# Table of mean nearest-neighbour distance and density for crystals that contain zirconium

Calculated values of the mean nearest-neighbour distance and density for 13 crystals that contain zirconium are collected in the table. The calculations used PBE in CP2K 2026.2. One column is not a calculated result: the mean atomic mass, which is fixed by the formula. Compared with measurement, PBE usually gives slightly larger volumes and therefore slightly lower densities.

| crystal | structure | mean nearest-neighbour distance (Å) | mean atomic mass (u) | density (g/cm³) |
|---|---|---|---|---|
| LaZrC4 | C2/m | 1.6959 | 46.4 | 5.560 |
| ZrHfSO3 | Amm2 | 2.1742 | 58.3 | 6.530 |
| ScZrPd4 | F-43m | 2.8074 | 93.6 | 8.804 |
| ZrPt | Cmcm | 2.7768 | 143.2 | 12.310 |
| Zr3Ti5Si8 | Pmm2 | 2.6532 | 46.1 | 4.725 |
| CaZrO3 | P4mm | 2.1066 | 35.9 | 4.066 |
| ZrCo5PtGe6 | Cmm2 | 2.4732 | 78.2 | 9.235 |
| ZrWMo2N4 | P-3m1 | 2.1860 | 65.4 | 10.157 |
| ZrTiSe4 | P4/nbm | 2.5492 | 75.8 | 5.397 |
| ZrHf2GeO8 | R3m | 2.1475 | 54.1 | 8.493 |
| ZrSnTe4 | P-4m2 | 2.9755 | 120.1 | 6.040 |
| Zr3HfO8 | Immm | 2.1007 | 48.3 | 6.171 |
| ZrHf2GeO8 | Pmm2 | 2.0137 | 54.1 | 8.024 |

A higher density mostly goes with a higher mean atomic mass in this table. ZrWMo2N4 goes against this tendency. Its density is higher than that of ZrSnTe4 (10.157 g/cm³ against 6.040 g/cm³), yet its mean atomic mass, 65.4 u, is lower than the 120.1 u of ZrSnTe4. For ZrSnTe4, the mean atomic mass is higher than for ZrWMo2N4, yet the density is lower. This comes from the room each atom takes up, 33.01 Å³ against 10.69 Å³. With density equal to mean atomic mass over volume per atom, the volume wins. Another case to look at is ZrHf2GeO8 (R3m) compared with ZrTiSe4. Although ZrHf2GeO8 (R3m) has the higher density of the two, at 8.493 g/cm³ against 5.397 g/cm³, its mean atomic mass is lower: 54.1 u for ZrHf2GeO8 (R3m), 75.8 u for ZrTiSe4. Although the atoms of ZrTiSe4 are heavier, ZrTiSe4 is less dense than ZrHf2GeO8 (R3m) because they take up more room, 23.33 Å³ per atom against 10.57 Å³. Density is mean atomic mass divided by volume per atom, so the extra volume outweighs the extra mass. At the top of the range of density is ZrPt with 12.310 g/cm³. At the bottom is CaZrO3 with 4.066 g/cm³.